**Computed density and mean nearest-neighbour distance of crystals that contain molybdenum**

For 10 crystals that contain molybdenum we calculated the density and mean nearest-neighbour distance with PET-MAD-S 1.6 in UPET, and the results are gathered in the table below. The mean atomic mass in the table was not calculated but simply worked out from each formula.

| crystal | density (g/cm³) | mean nearest-neighbour distance (Å) | mean atomic mass (u) |
|---|---|---|---|
| WMoN2 (Pnnm) | 12.8 | 2.1744 | 77 |
| TaWMoP3 (Amm2) | 10.3 | 2.4728 | 92 |
| Mo2N (CdI2 type) | 9.5 | 2.1421 | 69 |
| TaMoSi2Ge2 (Amm2) | 9.0 | 2.6728 | 80 |
| HfTiMo2C4 (C2/m) | 9.0 | 2.1409 | 58 |
| Ru2Mo2CN3 (P3m1) | 8.8 | 2.0371 | 56 |
| WMoB8 (Pmmn) | 7.2 | 1.8711 | 37 |
| CaMoO4 (I4_1/a) | 4.3 | 1.8892 | 33 |
| TiNb2MoS8 (Pm) | 4.3 | 2.3905 | 49 |
| ZrMoO5 (I4mm) | 3.3 | 1.8585 | 38 |

Looking at the mean nearest-neighbour distance, the values span from 1.8585 Å for ZrMoO5 to 2.6728 Å for TaMoSi2Ge2. On the whole, the mean atomic mass follows the mean nearest-neighbour distance: where the mean nearest-neighbour distance is larger, the mean atomic mass tends to be higher too. One exception to this is CaMoO4, which has a larger mean nearest-neighbour distance than ZrMoO5 (1.8892 Å against 1.8585 Å), yet its mean atomic mass of 33 u is lower than the 38 u of ZrMoO5.